## Computed effective electron mass, band gap and effective hole mass across crystals of 5 elements

For 8 crystals of 5 elements, the table gives effective electron mass, band gap and effective hole mass. The values come from PBE+D3(BJ) calculations that I run in CP2K 2026.2. These values use structures that I first relax with PBE. Unlike the other columns, the mean atomic mass follows directly from the formula.

```
crystal	structure	electron mass (mₑ)	mean atomic mass (u)	band gap (eV)	hole mass (mₑ)
Mg2ZnCd4HgTe8	Imm2	0.1	111.6	0.59	0.150
Mg2ZnCd3Se5S	P3m1	0.1	73.2	0.86	0.317
Mg2Zn3CdSe5S	P3m1	0.1	65.3	1.04	0.433
Al3GaInAs3P2	Cm	0.1	55.2	1.31	0.202
Li4AlGa2InO8	C2	0.4	27.3	2.81	1.761
Li2Al2SiGe3O12	P1	0.4	25.3	3.56	2.235
LiAlSiGeO6	C2	0.5	23.1	4.00	2.147
Li2Al2Si3GeO12	P1	0.5	20.8	4.49	2.176
```

Of all the crystals here, Li2Al2SiGe3O12 comes out with the largest effective hole mass (2.235 mₑ), while Mg2ZnCd4HgTe8 has the smallest (0.150 mₑ). On the whole, the effective hole mass rises with the band gap: where the band gap is larger, the effective hole mass tends to be larger too. Compare Al3GaInAs3P2 with Mg2ZnCd3Se5S. The band gap is 1.31 eV for Al3GaInAs3P2 and 0.86 eV for Mg2ZnCd3Se5S. The effective hole mass is 0.202 mₑ and 0.317 mₑ. So Al3GaInAs3P2 has the larger band gap and yet the smaller effective hole mass.

Keep in mind that PBE+D3(BJ) tends to give smaller band gaps than measurements do.